Crystals with the Heusler structure: calculated lattice parameter a and Poisson's ratio

Using PET-OMAD-S in UPET 0.3.1, we calculated the lattice parameter a and Poisson's ratio of 10 crystals with the Heusler structure, which the table below summarizes.

```
crystal  a (Å)  Poisson's ratio
VAlFe2   5.640             0.26
VGaFe2   5.645             0.28
Li2InAg  6.395             0.31
VInFe2   5.887             0.34
LiZn2Rh  5.932             0.36
LiSc2Rh  6.472             0.36
TiGaCu2  5.940             0.39
Al2AgPd  6.198             0.40
AuPd2Bi  6.567             0.43
HfAlAu2  6.537             0.43
```

Where the Poisson's ratio is higher, the lattice parameter a is usually larger too. LiZn2Rh departs from this trend. Its Poisson's ratio is higher than that of Li2InAg (0.36 against 0.31), yet its lattice parameter a is smaller (5.932 Å against 6.395 Å). A further exception involves Al2AgPd and LiSc2Rh: Al2AgPd has the higher Poisson's ratio (0.40 against 0.36 for LiSc2Rh), while its lattice parameter a (6.198 Å) is smaller than that of LiSc2Rh (6.472 Å). Separating the 3 crystals that contain iron from the rest gives a mean Poisson's ratio of 0.29 for this group and 0.38 for the remainder.